The table that follows gathers 10 single layers together with their effective hole mass and band gap. The values are not measured but calculated, with PBEsol as implemented in GPAW. Before these calculations, I relaxed the structures with a different method, r2SCAN+D3(BJ).

```
crystal,hole mass (mₑ),band gap (eV)
HfS2,0.2,1.15
Mo4Se7S,0.6,1.47
MoSe2,0.6,1.45
Hf3SeS5,0.2,1.08
MoTeSe,0.8,1.27
Pt2SnSe4S2,1.0,1.70
GaInS2,3.3,1.91
BiSbTeSe2,0.5,0.83
GaInTeSe,3.3,1.62
BiTeCl,1.3,1.75
```

By and large, effective hole mass and band gap move in the same direction in this table. A counterexample: MoTeSe (effective hole mass 0.8 mₑ, band gap 1.27 eV) and Mo4Se7S (effective hole mass 0.6 mₑ, band gap 1.47 eV). The effective hole mass of MoTeSe is larger, yet its band gap is smaller.